This table holds calculated ionisation energy and minimum direct gap for 13 films with (10-10) faces. The method is LDA, and the program is GPAW. Before these calculations, the structures had been relaxed with PBEsol.

```
crystal,crystal structure,film,ionisation energy (eV),minimum direct gap (eV)
Al2Ga2In2Sb3As3(10-10),–,"7 Å, Sb at the surface",4.1,0.16
SnPb2Te2Se(10-10),P-3m1,15.4 Å,4.6,0.40
GaIn3N4(10-10),–,"12 Å, Ga at the surface",5.8,0.42
Sn(10-10),P6_3/mmc,"8.0 Å, H-capped",4.5,0.56
GeSn(10-10),wurtzite,"7.5 Å, H-capped",4.6,0.74
AlGaInAs3(10-10),–,"7 Å, As at the surface",5.0,0.89
CdTe(10-10),wurtzite,11.9 Å,5.5,1.11
Al2Ga2In2As3P3(10-10),–,"7 Å, P at the surface",5.5,1.17
Al3GaIn2N6(10-10),–,"9 Å, In at the surface",5.5,1.22
Mg2Zn3SnO6(10-10),–,"10 Å, Sn at the surface",5.6,1.37
GaN(10-10),wurtzite,11.0 Å,6.1,1.76
MgO(10-10),wurtzite,11.4 Å,5.8,3.01
SiO2(10-10),P3_121,10.0 Å,8.0,3.99
```

The minimum direct gap ranges from 0.16 eV for Al2Ga2In2Sb3As3(10-10) up to 3.99 eV for SiO2(10-10). Crystals with a higher ionisation energy mostly have a larger minimum direct gap too. CdTe(10-10) and GaIn3N4(10-10) are one counterexample. The ionisation energy of GaIn3N4(10-10) (5.8 eV) is higher than that of CdTe(10-10) (5.5 eV), but the minimum direct gap of GaIn3N4(10-10) (0.42 eV) is smaller than that of CdTe(10-10) (1.11 eV). Averaged over the 3 crystals that contain oxygen, the minimum direct gap is 2.79 eV. Over the remaining ones it is 0.84 eV.